This table holds 12 hydrogen interstitials. Each row gives the maximum shift of a host atom and defect formation energy, calculated with MACE-MPA-0+D3(BJ) in MACE 0.3.16.

```
crystal   crystal structure                                                                     defect  max. shift of a host atom (Å)  defect formation energy (eV)
Si3N4                 I-43d                                           H interstitial, cell of 29 atoms                          0.090                          0.22
Si5SnC6                P3m1                                           H interstitial, cell of 49 atoms                          0.269                          0.55
GaSe                    R3m                                           H interstitial, cell of 29 atoms                          0.578                          0.66
Sb4Te5Se               C2/m                                           H interstitial, cell of 31 atoms                          0.178                          0.74
Al5InSb6               C222                                           H interstitial, cell of 25 atoms                          0.621                          0.83
Ga2AsP                P-4m2    H interstitial, +1% biaxial strain in the (001) plane, cell of 33 atoms                          0.650                          0.90
ThSeO                P4/nmm                                           H interstitial, cell of 25 atoms                          0.045                          0.91
BAs                wurtzite                                           H interstitial, cell of 37 atoms                          0.159                          1.03
LaAlO3                 Imma                                           H interstitial, cell of 41 atoms                          0.367                          1.05
MgCdSeS                 R3m                                           H interstitial, cell of 29 atoms                          0.399                          1.17
CsBr                 I4/mmm  H interstitial, −1.5% biaxial strain in the (001) plane, cell of 33 atoms                          0.324                          1.54
TiSnS4                 Imma                                           H interstitial, cell of 37 atoms                          0.040                          1.67
```

In this table the maximum shift of a host atom and the defect formation energy show no clear relation.

The defects are neutral. Their energies are for atoms exchanged with the pure elements.